**Computed formation energy and mean nearest-neighbour distance for crystals of three elements**

For 17 crystals of three elements, I calculated the formation energy and mean nearest-neighbour distance with PET-OMat-S as implemented in UPET. The results are collected in the following table.

```
crystal    structure  formation energy (eV/atom)  mean nearest-neighbour distance (Å)
Zr3HfN4        Pm-3m                      -1.812                                 2.29
Zr2TaP3       I4/mmm                      -1.044                                 2.57
Al4AsN3        P-43m                      -0.837                                 2.02
Al3AsP2           Cm                      -0.574                                 2.40
CoNi3Si4      Pmc2_1                      -0.500                                 2.28
ZnCd4Te5        Imm2                      -0.460                                 2.79
La2Al3Ru        R-3m                      -0.456                                 2.96
Al8Co3Ni       Pm-3m                      -0.337                                 2.45
HfZn2Ga       P4/mmm                      -0.337                                 2.83
Pd4TeS7           R3                      -0.212                                 2.26
Mg2ZnAg      Heusler                      -0.162                                 2.87
AlIn2Sb3        C222                      -0.115                                 2.77
Mn3InC         Pm-3m                      -0.051                                 2.12
AlCuSn          Ima2                       0.012                                 2.68
Ni2Pt3Ir5         Cm                       0.047                                 2.64
Nb6InTl         Pm-3                       0.109                                 2.73
MnIr3N         Pm-3m                       0.491                                 2.21
```

For these crystals, knowing the mean nearest-neighbour distance says little about the formation energy. I obtain the largest mean nearest-neighbour distance for La2Al3Ru, with 2.96 Å, and the smallest for Al4AsN3, with 2.02 Å. A similar mean nearest-neighbour distance does not imply a similar formation energy, as Zr3HfN4 and Pd4TeS7 show: their mean nearest-neighbour distances are 2.29 Å and 2.26 Å, their formation energies -1.812 eV/atom and -0.212 eV/atom.